### Electron affinity and band gap of films that contain arsenic

The table lists electron affinity and band gap for 10 films that contain arsenic. All values were calculated with r2SCAN+D3(BJ) in GPAW 26.7.0. Structures were relaxed with PBEsol before these calculations.

```
crystal	crystal structure	film	electron affinity (eV)	band gap (eV)
GaInAsN(11-20)	P3m1	3.6 Å	3.717	1.7
Ga3As2P(11-20)	P3m1	7.9 Å	4.026	1.3
Al3AsP2(11-20)	P3m1	9.8 Å	4.641	1.2
Ga2InAs2P(100)	I-4m2	8.1 Å	4.000	1.1
Al2GaAs3(100)	I-4m2	10.1 Å	4.429	1.1
LiAsSe2(010)	Cc	10.8 Å	4.380	1.0
BaZn2As2(101)	I4/mmm	3.9 Å	3.256	0.8
Li2AlAuAs2(11-20)	R3m	8.5 Å	3.398	0.8
InAs(110)	zinc blende	6.5 Å	4.484	0.6
AlGa2As3(11-20)	P3m1	6.0 Å	4.891	0.5
```

AlGa2As3(11-20) has the largest electron affinity in the table, 4.891 eV. BaZn2As2(101) has the smallest electron affinity, 3.256 eV. Sorting by electron affinity does not put the band gap in any clear order. Similar electron affinity does not mean similar band gap here. Al2GaAs3(100) and InAs(110) have 4.429 eV and 4.484 eV, but 1.1 eV and 0.6 eV.